The transverse speed of sound and mean nearest-neighbour distance listed here for 13 crystals of space group P6_3/mmc that contain aluminium are calculated values (SevenNet-0, SevenNet). Mean atomic masses come from the chemical formulas, not from the calculations.

```
crystal    mean atomic mass (u)  transverse speed of sound (km/s)  mean nearest-neighbour distance (Å)
Ti3Al3C5                  25.87                             5.425                                 2.05
Mg4ScAlO7                 21.63                             4.288                                 1.97
Nb3Al3C5                  38.16                             4.271                                 2.08
Zn2Al2O5                  29.41                             3.421                                 1.94
Ta3Al3C5                  62.17                             3.302                                 2.07
Zr2AlC                    55.36                             2.949                                 2.49
Al                        26.98                             2.885                                 2.85
AlInS3                    47.60                             2.425                                 2.44
ScAlCd4O7                 48.74                             2.112                                 2.10
AlAuS2                    72.02                             2.057                                 2.37
ZnAl3                     36.58                             1.934                                 2.79
AlAuSe2                   95.47                             1.650                                 2.48
Zn3Al                     55.78                             1.453                                 2.69
```

In this table, a higher transverse speed of sound usually comes with a smaller mean nearest-neighbour distance. An exception: Al has a higher transverse speed of sound than AlAuSe2 (2.885 km/s against 1.650 km/s), yet its mean nearest-neighbour distance is larger (2.85 Å against 2.48 Å).

Likewise, Zr2AlC has a higher transverse speed of sound than ScAlCd4O7 (2.949 km/s vs. 2.112 km/s), while its mean nearest-neighbour distance is larger (2.49 Å vs. 2.10 Å). Mean transverse speed of sound: 3.987 km/s for the 4 crystals that contain carbon, 2.469 km/s for the remaining ones.